# Substitution energy, change in volume per atom and distance to the site's neighbours of boron-doped crystals, as calculated

Let's start with the table. It holds the substitution energy, change in volume per atom and distance to the site's neighbours of 13 boron-doped crystals, all computed with PBEsol in VASP 6.6.1.

| crystal | crystal structure | defect | substitution energy (eV) | change in volume (%) | mean distance to neighbours (Å) |
|---|---|---|---|---|---|
| GeO2 | P3_121 | B-doped, cell of 27 atoms | 0.7 | -4.78 | 1.4740 |
| C | I4_1/amd | B-doped, −1% biaxial strain in the (001) plane, cell of 32 atoms | 1.2 | 0.57 | 1.5785 |
| Si4Ge2SnC3 | R3m | B-doped, cell of 30 atoms | -0.9 | -2.42 | 1.6402 |
| SiO2 | P4_2/mnm | B-doped, cell of 24 atoms | 5.1 | 1.14 | 1.9193 |
| SiC | zinc blende | B-doped, cell of 54 atoms | 2.3 | 0.83 | 1.9376 |
| Si3GeC4 | P3m1 | B-doped, cell of 32 atoms | 2.0 | 1.36 | 1.9559 |
| Si9Ge | I-4 | B-doped, cell of 30 atoms | 0.7 | -3.13 | 2.0525 |
| LiAgOs2O6 | R32 | B-doped, cell of 40 atoms | 3.5 | 1.31 | 2.0663 |
| Ti2CrCN2 | P-3m1 | B-doped, cell of 24 atoms | 1.0 | 1.04 | 2.1559 |
| TiTaCN | R3m | B-doped, cell of 28 atoms | 0.6 | 0.61 | 2.1786 |
| NbMo2CN2 | P-6m2 | B-doped, cell of 24 atoms | -0.5 | 0.58 | 2.1976 |
| Hf2TiCN2 | P3m1 | B-doped, cell of 24 atoms | 0.9 | 0.97 | 2.2289 |
| NbC | I4/mmm | B-doped, +1.6% biaxial strain in the (001) plane, cell of 32 atoms | 0.1 | 0.15 | 2.2692 |

The substitution energy and the change in volume per atom mostly go up together here. Where the substitution energy is higher, the change in volume per atom is usually larger too. One pair that breaks the pattern is B-doped GeO2 and B-doped NbMo2CN2. The substitution energy of B-doped GeO2 is 0.7 eV and that of B-doped NbMo2CN2 is -0.5 eV, yet the change in volume per atom of B-doped GeO2, -4.78 %, is smaller than the 0.58 % of B-doped NbMo2CN2. Averaged over the 4 crystals that contain germanium, the change in volume per atom is -2.24 %. Over the remaining crystals it is 0.80 %. Of all the crystals here, B-doped Si3GeC4 has the largest change in volume per atom, at 1.36 %, and B-doped GeO2 has the smallest, at -4.78 %.

The energies refer to neutral defects, where atoms are exchanged with the pure elements.